### A look at crystals that contain lithium through their Young's modulus, elastic constant C11 and elastic constant C12

Here are 9 crystals that contain lithium, each with its Young's modulus, elastic constant C11 and elastic constant C12 as calculated by PBE. The calculations were run in VASP.

| crystal | structure | Young's modulus (GPa) | C11 (GPa) | C12 (GPa) |
|---|---|---|---|---|
| LiBiO3 | R-3c | 155.34 | 192.00 | 67.64 |
| LiAlC | P6_3/mmc | 118.45 | 262.87 | 145.50 |
| LiGaC | P6_3/mmc | 105.79 | 255.35 | 139.82 |
| Li3P | P6_3/mmc | 80.93 | 99.99 | 22.51 |
| Li2ClF | P4/mmm | 65.50 | 82.75 | 10.53 |
| LiAlTe2 | R-3m | 60.42 | 89.41 | 23.88 |
| LiCl | rock salt | 50.89 | 52.64 | 21.85 |
| Li3P | P6/mmm | 38.26 | 78.47 | 11.41 |
| SrLi3ScTe4 | P-43m | 18.65 | 40.24 | 22.79 |

The Young's modulus and the elastic constant C11 are broadly linked, in that crystals with a higher Young's modulus mostly show a higher elastic constant C11. The tendency does not hold everywhere. Compared with LiAlC, LiBiO3 has a higher Young's modulus (155.34 GPa against 118.45 GPa) but a lower elastic constant C11 (192.00 GPa against 262.87 GPa). Of all the crystals in the table, LiBiO3 has the highest Young's modulus, at 155.34 GPa, and SrLi3ScTe4 has the lowest, at 18.65 GPa.